The following values of the density of states near the Fermi level and Fermi velocity refer to 15 crystals that contain cobalt and were obtained from LDA calculations performed with SIESTA 5.4.2. The structural parameters on which these values rest were obtained in an earlier relaxation with PBEsol.

```
crystal      structure  DOS within 0.2 eV of the Fermi level (states/eV per atom)  mean Fermi velocity (×10⁵ m/s)
AlCo           WC type                                                      0.787                           3.921
Al2CoCu         P4/mmm                                                      0.501                           4.411
CoNi           WC type                                                      1.058                           3.151
Co2NiPt         P4/mmm                                                      1.128                           3.158
MnCoNiPt          Pmm2                                                      1.427                           1.942
CoRh           WC type                                                      1.433                           3.063
VCo2Sn         Heusler                                                      1.484                           1.453
Fe2CoPd           Pmmm                                                      1.065                           2.748
CrGaCo2        Heusler                                                      1.092                           1.203
Mn2CoPd         P4/mmm                                                      0.672                           3.021
NbAlCo2         P4/mmm                                                      0.720                           3.910
CoPtSi    half-Heusler                                                      0.527                           5.446
AlGaCo2         P4/mmm                                                      0.535                           2.633
FeCo2Pd         P4/mmm                                                      0.945                           3.298
AlCoNi    half-Heusler                                                      1.673                           1.620
```

In general, a higher Fermi velocity goes together with a lower density of states near the Fermi level in this set, although the relation is not strict. Co2NiPt and AlGaCo2 illustrate that the relation is not strict: Co2NiPt has the higher Fermi velocity of the two (3.158 ×10⁵ m/s against 2.633 ×10⁵ m/s), yet the higher density of states near the Fermi level (1.128 states/eV per atom against 0.535 states/eV per atom). For the subset of 4 crystals that contain nickel, the average density of states near the Fermi level amounts to 1.321 states/eV per atom, whereas the other crystals give an average of 0.887 states/eV per atom.